### The band gaps of crystals that contain selenium

The following table gives calculated values for 9 crystals that contain selenium: the band gaps, obtained with PBEsol+U in VASP 6.6.1. All crystal structures had first been relaxed with PBE, and the calculations start from these. The mean atomic mass is not a result of the calculations. It follows directly from the chemical formula.

| crystal | band gap (eV) | mean atomic mass (u) |
|---|---|---|
| TiSe2O6 (P2_1/c) | 2.89 | 33.53 |
| Rb2MnSe2 (Ibam) | 1.60 | 76.76 |
| Zn5CdSeS5 (P3m1) | 1.29 | 56.55 |
| Zn3Be2Te3Se2 (R3m) | 0.89 | 75.49 |
| Zn3Cd4Te6Se (R3m) | 0.42 | 106.45 |
| CrAgSeS (R3m) | 0.39 | 67.72 |
| Zn3Cd2Te3Se2 (R3m) | 0.17 | 96.17 |
| Cu2ZnSnSe4 (I-42m) | 0.00 | 78.38 |
| Cd4Hg3Te6Se (R3m) | 0.00 | 135.43 |

Averaged over the 4 crystals that contain tellurium, the band gap comes to 0.37 eV, compared with 1.23 eV for the rest. As a tendency, a larger band gap goes with a lower mean atomic mass. A few crystals may depart from it. Not every pair follows the tendency. Rb2MnSe2 has the larger band gap (1.60 eV, compared with 0.39 eV for CrAgSeS), yet its mean atomic mass is higher (76.76 u, compared with 67.72 u).

Calculations of this kind do not show whether all of these crystals can be made, and some of them exist only on paper.